Maximum atomic spin moment and gap between filled and empty levels across a set of point defects in crystals that contain zirconium

Below, maximum atomic spin moment and gap between filled and empty levels for 14 point defects in crystals that contain zirconium. All of it was calculated in the unnamed code at the PBEsol level.

| crystal | crystal structure | defect | max. spin moment of an atom (μB) | gap between filled and empty levels (eV) |
|---|---|---|---|---|
| ZrZnN2 | P3m1 | Ge-doped, cell of 36 atoms | 0.228 | 0.17 |
| Ba2ZrSnO6 | P4/mmm | N-doped, cell of 40 atoms | 0.576 | 0.29 |
| ZrO2 | P2_1/c | Mg-doped, cell of 24 atoms | 0.452 | 0.13 |
| SrSc2ZrO6 | Pmc2_1 | Sc vacancy, cell of 39 atoms | 0.576 | 0.05 |
| ZrTiO4 | Pmc2_1 | Ti interstitial, cell of 25 atoms | 0.631 | 0.02 |
| ZrVF6 | Fm-3m | Mo-doped, cell of 32 atoms | 2.087 | 0.00 |
| ZrTiP2Cl2 | – | Bi-doped, sheet, cell of 36 atoms | 0.073 | 0.06 |
| ZrHfSi2O8 | I-4m2 | B-doped, cell of 48 atoms | 0.144 | 0.13 |
| Zr3TiO8 | P-43m | 6.25% N | 0.410 | 0.00 |
| ZrHfTi2O8 | Cmm2 | 25% V | 0.738 | 0.03 |
| ZrGeO4 | P4/nbm | Bi-doped, cell of 24 atoms | 0.122 | 0.00 |
| Cs4ZrHfI12 | R-3m | I vacancy (next to 1 Hf), cell of 35 atoms | 0.210 | 0.00 |
| ZrHf2TiO8 | P-42m | Zr vacancy, cell of 47 atoms | 0.243 | 0.00 |
| ZrTiPb2O6 | P4mm | middle pair of Cl dopants, cell of 30 atoms | 0.525 | 0.00 |

There is no clear pattern between gap between filled and empty levels and maximum atomic spin moment across these crystals. The largest maximum atomic spin moment belongs to Mo-doped ZrVF6, at 2.087 μB, and the smallest maximum atomic spin moment to Bi-doped ZrTiP2Cl2, at 0.073 μB.